Here we list 6 sheets that contain chlorine together with their ionisation energy, electron affinity and band gap. The values are results of HSEsol calculations that we run in VASP 6.6.1. A relaxation with PBE+D3(BJ) provides the crystal structures for these calculations.

```json
[
  {"crystal": "ZrNCl", "form": "single layer", "ionisation energy (eV)": 7.40, "electron affinity (eV)": 4.505, "band gap (eV)": 2.89},
  {"crystal": "ZrTiN2Cl2", "form": "single layer", "ionisation energy (eV)": 7.41, "electron affinity (eV)": 5.290, "band gap (eV)": 2.12},
  {"crystal": "NaBiCl4", "form": "2 layers", "ionisation energy (eV)": 8.30, "electron affinity (eV)": 4.666, "band gap (eV)": 3.64},
  {"crystal": "CdHgCl4", "form": "2 layers", "ionisation energy (eV)": 8.59, "electron affinity (eV)": 4.837, "band gap (eV)": 3.76},
  {"crystal": "TiCdCl6", "form": "single layer", "ionisation energy (eV)": 8.76, "electron affinity (eV)": 5.439, "band gap (eV)": 3.33},
  {"crystal": "MgCl2", "form": "single layer", "ionisation energy (eV)": 9.23, "electron affinity (eV)": 1.857, "band gap (eV)": 7.38}
]
```

Crystals with a larger band gap mostly have a higher ionisation energy as well. One departure is seen for ZrNCl, whose band gap of 2.89 eV is larger than the 2.12 eV of ZrTiN2Cl2, while its ionisation energy of 7.40 eV is lower than the 7.41 eV of ZrTiN2Cl2. Of all crystals in the table, MgCl2 has the largest band gap (7.38 eV) and ZrTiN2Cl2 the smallest (2.12 eV).